Calculations with r2SCAN, run in the unnamed plane-wave code, provide the formation energy, mean nearest-neighbour distance and density of the 20 crystals of three elements in the table below.

| crystal | structure | formation energy (eV/atom) | mean nearest-neighbour distance (Å) | density (g/cm³) |
|---|---|---|---|---|
| Ca3GeS | Imma | -1.274 | 2.77 | 2.6 |
| NbSi4C5 | I-4m2 | -0.127 | 1.92 | 4.0 |
| TiV7O16 | P1 | -2.705 | 1.80 | 4.5 |
| ZrTi3O8 | Cmmm | -3.387 | 1.97 | 4.6 |
| WSnO5 | I4mm | -1.849 | 1.85 | 4.9 |
| MgZn2Te3 | Pmm2 | -0.714 | 2.68 | 4.9 |
| YScO3 | Pnma | -3.868 | 2.12 | 4.9 |
| MgCd5As4 | P-42m | -0.110 | 2.73 | 5.8 |
| In5AgTe3 | P-62m | -0.027 | 3.08 | 6.5 |
| Al2CuRh | P3m1 | -0.231 | 2.51 | 6.6 |
| Nb2As3P | Cm | -0.640 | 2.59 | 6.9 |
| GaIn2Sn3 | I-4m2 | 0.118 | 2.95 | 7.0 |
| SiSn2Pb5 | R3m | 0.218 | 2.83 | 7.2 |
| TiNb2N3 | C2/m | -1.416 | 2.13 | 7.4 |
| TiNb2N3 | Immm | -1.410 | 2.14 | 7.4 |
| BiFeO3 | R3c | -1.478 | 2.01 | 8.3 |
| ThZn4Co | Cmcm | -0.122 | 2.56 | 8.9 |
| TaWN2 | Cm | -0.488 | 1.96 | 13.2 |
| MnAl2Re3 | Amm2 | -0.200 | 2.57 | 13.6 |
| Ir5Si3Ge2 | P4/mmm | -0.173 | 2.57 | 14.4 |

Of all entries, In5AgTe3 has the largest mean nearest-neighbour distance, at 3.08 Å, and TiV7O16 the smallest mean nearest-neighbour distance, at 1.80 Å. The mean nearest-neighbour distance and the formation energy tend to rise together: a larger mean nearest-neighbour distance usually comes with a higher formation energy.

Ca3GeS runs against this tendency: its mean nearest-neighbour distance is larger than that of NbSi4C5 (2.77 Å against 1.92 Å), yet its formation energy is lower (-1.274 eV/atom against -0.127 eV/atom). The comparison of MgZn2Te3 with ThZn4Co shows the same kind of departure. With 2.68 Å against 2.56 Å, MgZn2Te3 has the larger mean nearest-neighbour distance, but its formation energy of -0.714 eV/atom is lower than that of ThZn4Co, which is -0.122 eV/atom. A similar mean nearest-neighbour distance, 2.12 Å for YScO3 and 2.14 Å for TiNb2N3 (Immm), does not bring a similar formation energy. The values are -3.868 eV/atom and -1.410 eV/atom.